Computed degree of spin polarisation near the Fermi level, net spin moment per atom and density of states near the Fermi level for crystals of three elements

The table below gives the degree of spin polarisation near the Fermi level, net spin moment per atom and density of states near the Fermi level of 11 crystals of three elements, all calculated with PBE in GPAW.

```
crystal            degree of spin polarisation (%)  net moment per atom (μB)  DOS within 0.2 eV of the Fermi level (states/eV per atom)
FePdAs (P-62m)                                60.4                     0.904                                                       1.11
ScFeGe (P-62m)                                50.0                     0.598                                                       1.01
Y2Al3Fe (R-3m)                                24.9                     0.342                                                       0.85
Mn3AsC (Pm-3m)                                18.7                     0.582                                                       0.84
Fe2Co3Ag3 (Pmmm)                              64.0                     1.351                                                       0.81
Mn3SnC (Pm-3m)                                37.0                     0.626                                                       0.78
MnFePt2 (P4/mmm)                              34.5                     1.896                                                       0.68
Al3Co2Cu3 (P-6m2)                              5.8                     0.028                                                       0.68
MgVHg6 (P-6m2)                                37.6                     0.387                                                       0.63
In2CoNi (P4/mmm)                              20.2                     0.237                                                       0.55
Al5CoAg2 (P-3m1)                               3.0                     0.081                                                       0.44
```

Of all the crystals here, MnFePt2 has the largest net spin moment per atom (1.896 μB) and Al3Co2Cu3 the smallest (0.028 μB). The table suggests that the net spin moment per atom tends to be larger in crystals whose degree of spin polarisation near the Fermi level is higher, at least as a rule. The trend breaks down for ScFeGe and MnFePt2. Although ScFeGe has the higher degree of spin polarisation near the Fermi level of the two (50.0 % and 34.5 %), its net spin moment per atom is smaller than that of MnFePt2 (0.598 μB and 1.896 μB). Likewise, Y2Al3Fe has a degree of spin polarisation near the Fermi level of 24.9 % and Mn3AsC one of 18.7 %, so the degree of spin polarisation near the Fermi level of Y2Al3Fe is higher. Even so, the net spin moment per atom of Y2Al3Fe (0.342 μB) is smaller than that of Mn3AsC (0.582 μB). Split the table into the 5 crystals that contain iron and the rest, and the mean net spin moment per atom is 1.018 μB in the first group and 0.324 μB in the second.